### Calculated gap between filled and empty levels and substitution energy for strontium-doped crystals that contain oxygen

The gap between filled and empty levels and substitution energy given below were computed for 11 strontium-doped crystals that contain oxygen at the r2SCAN level, with VASP 6.6.1 used for all runs.

| crystal | crystal structure | defect | gap between filled and empty levels (eV) | substitution energy (eV) |
|---|---|---|---|---|
| YTaO4 | P2/c | Sr-doped, cell of 24 atoms | 0.0 | 4.90 |
| LaY2AlO6 | R3 | Sr-doped, cell of 30 atoms | 0.1 | 4.58 |
| LaNbO4 | C2/c | Sr-doped, cell of 24 atoms | 0.0 | 4.44 |
| YClO | P4/nmm | Sr-doped, cell of 24 atoms | 0.0 | 4.14 |
| Sc2Si2O7 | C2/m | Sr-doped, cell of 33 atoms | 0.1 | 4.06 |
| LaCrO3 | R-3c | Sr-doped, cell of 40 atoms | 0.0 | 2.60 |
| Ba2ZrHfO6 | P4/mmm | Sr-doped, cell of 30 atoms | 3.9 | 0.25 |
| Ba2ZrO4 | I4/mmm | Sr-doped, cell of 35 atoms | 3.6 | 0.10 |
| BaCu2O2 | I4_1/amd | Sr-doped, cell of 30 atoms | 1.7 | -0.09 |
| BaTiO3 | P4mm | Sr-doped, cell of 40 atoms | 2.3 | -0.14 |
| BaCaTi2O6 | Amm2 | Sr-doped, cell of 40 atoms | 2.6 | -0.25 |

Substitution energy and gap between filled and empty levels run roughly against each other: the crystals with a higher substitution energy mostly have a smaller gap between filled and empty levels. An exception is found for Sr-doped LaY2AlO6 and Sr-doped LaCrO3: Sr-doped LaY2AlO6 has the higher substitution energy of the two (4.58 eV against 2.60 eV), yet its gap between filled and empty levels is larger (0.1 eV against 0.0 eV). The mean gap between filled and empty levels is 2.8 eV for the 5 crystals that contain barium and 0.0 eV for all others in the table.

The energies given are for neutral defects, where atoms are exchanged with the pure elements.